### On the Debye temperature and elastic constant C13 of crystals that contain tin

Listed below are the Debye temperature and elastic constant C13 of 17 crystals that contain tin, each of them calculated at the PET-OMAD-S level with UPET.

```
crystal      structure  elastic Debye temperature (K)  C13 (GPa)
InCuSn            P4mm                             96      52.39
HfSnSe4            I-4                            121      13.31
K2HgSnTe4        I-42m                            128       6.25
CuAg3Au2Sn6        R-3                            177      53.27
SnTe               R3m                            191      37.24
SiSn7             P3m1                            194      27.04
GaSn2N        P6_3/mmc                            214      43.44
ZnSnSe2         P4/mmm                            238      33.36
Sn2SeS3           R-3m                            268      16.99
Si7Ge3Sn4          R3m                            279      43.29
Zn2GeSnP4          I-4                            366      56.93
Ba2SnO4         I4/mmm                            366      67.33
ZnBeGeSnP4         I-4                            408      56.97
Ti6ZnSn          P-6m2                            430      70.84
AlSnBrN2         I-4m2                            443      84.05
Si14GeSn         P-42m                            475      60.22
Si2GeSnC2        I-4m2                            506      94.01
```

Looking across the table, the Debye temperature is mostly higher where the elastic constant C13 is higher, even if this does not hold for every pair of crystals. InCuSn runs against this tendency: its elastic constant C13 of 52.39 GPa is higher than that of Sn2SeS3 (16.99 GPa), yet its Debye temperature, 96 K, is lower than the 268 K found for Sn2SeS3. The comparison of CuAg3Au2Sn6 with ZnSnSe2 gives a further exception. Here the higher elastic constant C13 belongs to CuAg3Au2Sn6 (53.27 GPa, against 33.36 GPa for ZnSnSe2), while the Debye temperature of CuAg3Au2Sn6, at 177 K, is lower than the 238 K found for ZnSnSe2. Within this set, Si2GeSnC2 has the highest Debye temperature, at 506 K, whereas InCuSn has the lowest Debye temperature, at 96 K. Taken as a group, the 5 crystals that contain germanium show a mean Debye temperature of 407 K, compared with 239 K for the others.

It should be kept in mind that such calculations do not establish whether every one of these crystals can be synthesised, and some are known only as hypothetical structures.